For 11 films that contain sulfur, the surface energy, work function and band gap were calculated with PBEsol using the unnamed plane-wave code, and the results are collected in the table below.

```
crystal,crystal structure,film,surface energy (J/m²),work function (eV),band gap (eV)
GaMo4S8(001),F-43m,9.7 Å,0.530,5.02,0.00
PdSeS(010),Pca2_1,17.1 Å,0.579,4.40,0.00
PbS(110),rock salt,6.3 Å,0.655,4.31,0.00
CuAsS(001),Pnma,5.4 Å,0.961,4.71,0.00
LuS(10-10),NiAs type,15.7 Å,1.053,3.71,0.00
PdSnS(010),Pca2_1,12.2 Å,1.062,4.14,0.00
V2SbTeS(010),P2_1/m,11.6 Å,1.080,4.57,0.00
NbS(11-20),NiAs type,8.1 Å,1.409,3.95,0.00
V5S4(101),I4/m,5.9 Å,1.811,3.84,0.00
Zr2CS(11-20),P6_3/mmc,6.8 Å,2.478,3.37,0.00
Ti2CS(11-20),P6_3/mmc,7.9 Å,2.548,3.80,0.00
```

Crystals with a larger work function tend, on the whole, to have a lower surface energy. One departure from the trend involves NbS(11-20) and LuS(10-10). The work function is 3.95 eV for NbS(11-20) and 3.71 eV for LuS(10-10), whereas the surface energy is 1.409 J/m² and 1.053 J/m² respectively, so the surface energy of NbS(11-20) is higher despite its larger work function.